I computed density and lattice parameter a for 9 crystals with the bcc structure with PBEsol+D3(BJ), using the unnamed code. The results are in the table.

| crystal | density (g/cm³) | a (Å) |
|---|---|---|
| W | 19.93 | 3.13 |
| Ta | 17.60 | 3.24 |
| Bi | 12.16 | 3.85 |
| Ag | 11.17 | 3.18 |
| Mo | 10.68 | 3.10 |
| Nb | 9.13 | 3.23 |
| Fe | 8.79 | 2.76 |
| V | 6.84 | 2.91 |
| Eu | 5.74 | 4.45 |

The lattice parameter a ranges from 2.76 Å for Fe to 4.45 Å for Eu. The density and the lattice parameter a show no clear connection here.